We calculated band gap on the k-point mesh and net spin moment per atom for 8 crystals of space group I-43m that contain oxygen with r2SCAN, using VASP. The table gives the results. The crystal structures were relaxed beforehand with PBE+U. Zero stands for any gap under 0.1 eV. Mean atomic masses follow from the chemical formulas and are not results of the calculations.

| crystal | gap on the k-point mesh (eV) | net moment per atom (μB) | mean atomic mass (u) |
|---|---|---|---|
| Ca4Cr6O13 | 0.00 | 0.78 | 29.6 |
| Cr4Cd3O6F6 | 1.72 | 0.63 | 39.7 |
| Sr4V6WO16 | 0.52 | 0.44 | 40.6 |
| Cr6Cd4O13 | 0.00 | 0.78 | 42.2 |
| Ba4V7O16 | 0.00 | 0.41 | 43.0 |
| Fe3Sb4O6F6 | 0.00 | 0.64 | 45.5 |
| VAg3O3 | 2.14 | 0.00 | 60.4 |
| CrTl3O3 | 1.24 | 0.00 | 101.9 |

Where the net spin moment per atom is larger, the band gap on the k-point mesh is mostly smaller. Cr4Cd3O6F6 departs from this. Its net spin moment per atom is larger than that of Ba4V7O16 (0.63 μB against 0.41 μB), yet its band gap on the k-point mesh is larger (1.72 eV against 0.00 eV). Cr4Cd3O6F6 and Fe3Sb4O6F6 match closely in net spin moment per atom, at 0.63 μB and 0.64 μB, while their band gap on the k-point mesh values, 1.72 eV and 0.00 eV, are clearly apart.